This table holds calculated Fermi velocity and density of states near the Fermi level for 9 crystals of three elements. The method is r2SCAN+D3(BJ), and the program is GPAW. The crystal structures were relaxed beforehand with PBE+D3(BJ), a different method from the one used here. Unlike the other columns, the mean atomic mass is taken from the formula alone.

```
crystal,mean Fermi velocity (×10⁵ m/s),mean atomic mass (u),DOS within 0.2 eV of the Fermi level (states/eV per atom)
ZnSiN2 (P-6m2),5.1,30,0.26
ZnGeN2 (P-6m2),3.4,42,0.33
CdSiN2 (P-6m2),4.0,42,0.45
ZnSnN2 (P-6m2),2.8,53,0.24
SrGeAs2 (P3m1),1.9,78,0.47
InAuO2 (P4mm),5.2,86,0.47
AuSbS2 (P4mm),10.9,96,0.22
CuHgBr2 (P-4m2),2.5,106,0.58
In2BiSb (P4mm),6.9,140,0.23
```

- Crystals with a higher Fermi velocity mostly have a lower density of states near the Fermi level.
- ZnSnN2 and InAuO2 are one counterexample. The Fermi velocity of InAuO2 (5.2 ×10⁵ m/s) is higher than that of ZnSnN2 (2.8 ×10⁵ m/s), but the density of states near the Fermi level of InAuO2 (0.47 states/eV per atom) is higher than that of ZnSnN2 (0.24 states/eV per atom).
- The density of states near the Fermi level ranges from 0.22 states/eV per atom for AuSbS2 up to 0.58 states/eV per atom for CuHgBr2.